This entry collects the density of states near the Fermi level, mean nearest-neighbour distance, work function and surface energy of 19 films with (0001) faces. The values are results of PBEsol calculations performed with VASP.

| crystal | crystal structure | film | DOS within 0.2 eV of the Fermi level (states/eV per atom) | mean nearest-neighbour distance (Å) | work function (eV) | surface energy (J/m²) |
|---|---|---|---|---|---|---|
| NiSi2(0001) | CdI2 type | 10.6 Å | 0.467 | 2.3695 | 5.4 | 1.75 |
| Pd(0001) | hcp | 4.6 Å | 2.241 | 2.7197 | 5.4 | 1.57 |
| Ni(0001) | hcp | 10.0 Å | 1.977 | 2.4318 | 5.2 | 2.21 |
| Cu(0001) | hcp | 16.6 Å | 0.333 | 2.5138 | 4.9 | 1.60 |
| Ag(0001) | hcp | 9.5 Å | 0.307 | 2.8549 | 4.6 | 0.98 |
| Zr3CN(0001) | R-3 | 10.5 Å | 0.729 | 2.1904 | 4.6 | 2.98 |
| ZrCu2P2(0001) | P-3m1 | 18.2 Å | 0.165 | 2.3299 | 4.6 | 0.79 |
| CdAg3(0001) | P6_3/mmc | 4.7 Å | 0.352 | 2.8805 | 4.6 | 0.87 |
| Ti(0001) | hcp | 18.3 Å | 1.355 | 2.7712 | 4.5 | 2.16 |
| Zn(0001) | hcp | 7.2 Å | 0.221 | 2.6120 | 4.5 | 0.51 |
| Zr3Hf(0001) | P6_3/mmc | 10.2 Å | 1.454 | 3.0072 | 4.3 | 1.81 |
| Sb(0001) | R-3m | 14.7 Å | 0.122 | 2.9242 | 4.3 | 0.29 |
| In3Ni2(0001) | P-3m1 | 10.6 Å | 0.474 | 2.6191 | 4.2 | 1.20 |
| MgCd3(0001) | P6_3/mmc | 5.0 Å | 0.328 | 3.0670 | 4.2 | 0.56 |
| NbSi2(0001) | P6_222 | 10.9 Å | 0.753 | 2.5725 | 4.1 | 2.54 |
| Cd(0001) | hcp | 22.6 Å | 0.215 | 2.9405 | 3.9 | 0.33 |
| Zr(0001) | P6/mmm | 8.3 Å | 1.373 | 2.9464 | 3.5 | 2.19 |
| Y(0001) | hcp | 16.7 Å | 2.229 | 3.4439 | 3.3 | 1.10 |
| Li(0001) | R-3m | 22.3 Å | 0.509 | 3.0094 | 3.3 | 0.55 |

Taken as a whole, the table shows a higher density of states near the Fermi level for crystals whose surface energy is higher. The tendency does not hold for Zr3CN(0001) and Pd(0001). With a surface energy of 2.98 J/m², Zr3CN(0001) lies above Pd(0001) at 1.57 J/m², yet the density of states near the Fermi level of Zr3CN(0001) is lower, with 0.729 states/eV per atom against 2.241 states/eV per atom. The same irregularity appears in the comparison of NbSi2(0001) with Y(0001). Here the surface energy of NbSi2(0001) (2.54 J/m²) is higher than that of Y(0001) (1.10 J/m²), and yet the density of states near the Fermi level of NbSi2(0001) is lower, 0.753 states/eV per atom against 2.229 states/eV per atom. The values of density of states near the Fermi level lie between 0.122 states/eV per atom, found for Sb(0001), and 2.241 states/eV per atom, found for Pd(0001). The density of states near the Fermi level of Pd(0001) is 2.241 states/eV per atom, that of Cu(0001) is 0.333 states/eV per atom, even though the two crystals hardly differ in surface energy (1.57 J/m² and 1.60 J/m²).